For 12 crystals that contain potassium, the band gaps were calculated with HSE06 using VASP 6.6.1. The results are collected in the following table. The underlying structures are those obtained from an earlier relaxation with PBE. The mean atomic mass is obtained from the formula of each compound and is therefore not an outcome of the calculations.

```
crystal          structure  mean atomic mass (u)  band gap (eV)
K2PtCl6              Fm-3m                  54.0            3.2
KOs2S6               Fd-3m                  68.0            0.0
CsKCl2                Cmcm                  60.7            5.7
KSbO3                  R-3                  41.8            4.2
KNaO          half-Heusler                  26.0            3.0
KBr              CsCl type                  59.5            5.1
KNbH3     cubic perovskite                  27.0            0.0
KScTi2O6              Amm2                  27.6            4.0
K2LiSb                Cmcm                  51.7            1.4
KRe2S6               Fd-3m                  67.1            0.0
K2Te          antifluorite                  68.6            2.9
K2TiCl6              Fm-3m                  37.6            3.5
```

For the rest of the table the mean band gap is 2.3 eV, whereas for the 3 crystals that contain chlorine it is 4.1 eV. Knowledge of the band gap of a crystal in this table gives little indication of its mean atomic mass.